The table gives gap between filled and empty levels, distance to the site's neighbours, maximum atomic spin moment and change in volume per atom for 10 point defects in crystals that contain oxygen, calculated with r2SCAN+D4 in the unnamed plane-wave code.

```
crystal   crystal structure                      defect  gap between filled and empty levels (eV)  mean distance to neighbours (Å)  max. spin moment of an atom (μB)  change in volume (%)
CdHClO               P6_3mc   P-doped, cell of 32 atoms                                       0.0                            1.393                             0.065                   5.7
AlAgO2                 R-3m  Hg-doped, cell of 28 atoms                                       0.0                            2.224                             0.153                   5.5
LaCuO2                 R-3m                      25% Cd                                       0.0                            2.099                             0.143                   3.4
ZnO               rock salt   P-doped, cell of 54 atoms                                       0.0                            2.290                             0.255                   2.7
LiO                P6_3/mmc  Be-doped, cell of 32 atoms                                       1.1                            1.887                             0.406                   1.6
Mg2ZnO3               P-3m1  Na-doped, cell of 24 atoms                                       0.0                            2.220                             0.168                   1.5
Si2CO6                   C2   N-doped, cell of 54 atoms                                       1.7                            1.545                             0.257                   1.3
LaAlO3                 R-3c  Zn-doped, cell of 70 atoms                                       0.0                            1.997                             0.129                   0.9
AuO                  P2_1/c   N-doped, cell of 32 atoms                                       0.2                            1.963                             0.615                   0.4
MgZnH4O4               C2/m  Cu-doped, cell of 40 atoms                                       1.3                            2.106                             0.713                  −0.3
```

The change in volume per atom ranges from −0.3 % for Cu-doped MgZnH4O4 to 5.7 % for P-doped CdHClO. On the whole, the change in volume per atom is smaller where the maximum atomic spin moment is larger. One exception: P-doped ZnO has a larger maximum atomic spin moment than Zn-doped LaAlO3, 0.255 μB against 0.129 μB, but a larger change in volume per atom, 2.7 % against 0.9 %.